Product of resistivity and mean free path and density of states near the Fermi level of crystals that contain aluminium: calculated values

In the table that follows, 7 crystals that contain aluminium are listed together with their product of resistivity and mean free path and density of states near the Fermi level. These values were not measured but calculated, with rev-vdW-DF2 in VASP.

| crystal | structure | resistivity × mean free path (×10⁻¹⁶ Ω m²) | DOS within 0.2 eV of the Fermi level (states/eV per atom) |
|---|---|---|---|
| AlRh | CsCl type | 17.023 | 0.3 |
| AlRu | CsCl type | 5.578 | 0.8 |
| NaAl2As2 | R-3m | 35.252 | 0.2 |
| Al2Au | antifluorite | 10.223 | 0.3 |
| AlNi | CsCl type | 7.298 | 0.4 |
| Al2Pt | antifluorite | 8.286 | 0.4 |
| AlCo | CsCl type | 16.910 | 0.4 |

As a tendency, the density of states near the Fermi level decreased across the table as the product of resistivity and mean free path increased. One exception was AlCo: its product of resistivity and mean free path was larger than that of Al2Au (16.910 ×10⁻¹⁶ Ω m² against 10.223 ×10⁻¹⁶ Ω m²), yet its density of states near the Fermi level, 0.4 states/eV per atom, was higher than the 0.3 states/eV per atom of Al2Au.